The change in volume per atom, distance to the site's neighbours and density of states near the Fermi level of 11 point defects in crystals that contain sulfur were computed in the unnamed plane-wave code at the r2SCAN+D3(BJ)-ATM level and are listed here.

<table>
<tr><th>crystal</th><th>crystal structure</th><th>defect</th><th>change in volume (%)</th><th>mean distance to neighbours (Å)</th><th>DOS within 0.4 eV of the Fermi level (states/eV per atom)</th></tr>
<tr><td>NbS2</td><td>CdI2 type</td><td>12.5% Se</td><td>2.046</td><td>2.60</td><td>0.521</td></tr>
<tr><td>NbMoSe2S2</td><td>P-6m2</td><td>25% Bi</td><td>4.095</td><td>2.97</td><td>0.515</td></tr>
<tr><td>PtTeS</td><td>P-3m1</td><td>Cl-doped, cell of 24 atoms</td><td>3.172</td><td>2.64</td><td>0.291</td></tr>
<tr><td>TaWMoS6</td><td>P3m1</td><td>N-doped, cell of 36 atoms</td><td>-0.794</td><td>2.01</td><td>0.258</td></tr>
<tr><td>CuAsS</td><td>Pnma</td><td>N-doped, cell of 24 atoms</td><td>-3.674</td><td>1.92</td><td>0.181</td></tr>
<tr><td>VMo3S8</td><td>Imm2</td><td>W-doped, cell of 24 atoms</td><td>0.171</td><td>2.39</td><td>0.222</td></tr>
<tr><td>Hf3Te2S4</td><td>P3m1</td><td>Zr-doped, cell of 36 atoms</td><td>0.107</td><td>2.59</td><td>0.198</td></tr>
<tr><td>ScS</td><td>rock salt</td><td>In-doped, cell of 54 atoms</td><td>1.598</td><td>2.73</td><td>0.476</td></tr>
<tr><td>Nb3S4</td><td>P6_3/m</td><td>N-doped, cell of 28 atoms</td><td>-2.699</td><td>2.37</td><td>0.398</td></tr>
<tr><td>TiNbW2Se4S4</td><td>P-6m2</td><td>25% Sb</td><td>1.341</td><td>2.89</td><td>0.538</td></tr>
<tr><td>TaMoTeS3</td><td>P3m1</td><td>In-doped, cell of 24 atoms</td><td>2.645</td><td>2.60</td><td>0.194</td></tr>
</table>

TiNbW2Se4S4 with 25% Sb has the highest density of states near the Fermi level, 0.538 states/eV per atom, while N-doped CuAsS has the lowest, 0.181 states/eV per atom. In most pairs, the crystal with the larger distance to the site's neighbours also has the higher density of states near the Fermi level. The tendency fails for In-doped TaMoTeS3 and N-doped Nb3S4. Although In-doped TaMoTeS3 has the larger distance to the site's neighbours, 2.60 Å against 2.37 Å, its density of states near the Fermi level of 0.194 states/eV per atom is lower than the 0.398 states/eV per atom of N-doped Nb3S4. For the rest of the table the mean density of states near the Fermi level is 0.260 states/eV per atom, compared with 0.493 states/eV per atom for the 4 crystals that contain niobium. NbS2 with 12.5% Se and Zr-doped Hf3Te2S4 match closely in distance to the site's neighbours (2.60 Å, 2.59 Å) yet not in density of states near the Fermi level (0.521 states/eV per atom, 0.198 states/eV per atom).